Worked example: the formation energy, density and lattice parameter a of crystals of space group P4/nmm

The table below lists the formation energy, density and lattice parameter a of 14 crystals of space group P4/nmm. All values were calculated with TM in VASP 6.6.1.

```
crystal  formation energy (eV/atom)  density (g/cm³)  a (Å)
KCdP                          -0.37            4.051  4.408
MgCuP                         -0.44            4.503  3.780
TiAu                          -0.42           12.243  3.308
VAu                           -0.01           13.509  3.185
RbCdP                         -0.36            4.744  4.467
TiTaSi                        -0.59            8.691  3.725
MgAgP                         -0.29            5.252  3.923
MgAuP                         -0.22            8.037  3.982
ZrAu                          -0.53           12.240  3.511
ZrTaSi                        -0.81            9.273  3.815
TaAu                          -0.05           18.137  3.397
TaVSi                         -0.27            9.377  3.667
HfTaSi                        -0.74           12.274  3.790
CsCdP                         -0.38            5.333  4.499
```

There is a general tendency for the density to be lower where the lattice parameter a is larger. Not every crystal fits this picture. For MgAuP the lattice parameter a is 3.982 Å, which is larger than the 3.780 Å of MgCuP, but for MgCuP the density is 4.503 g/cm³, and that of MgAuP, 8.037 g/cm³, is higher. Although MgCuP and HfTaSi have almost equal lattice parameter a, 3.780 Å and 3.790 Å, their values of density are clearly different, 4.503 g/cm³ and 12.274 g/cm³.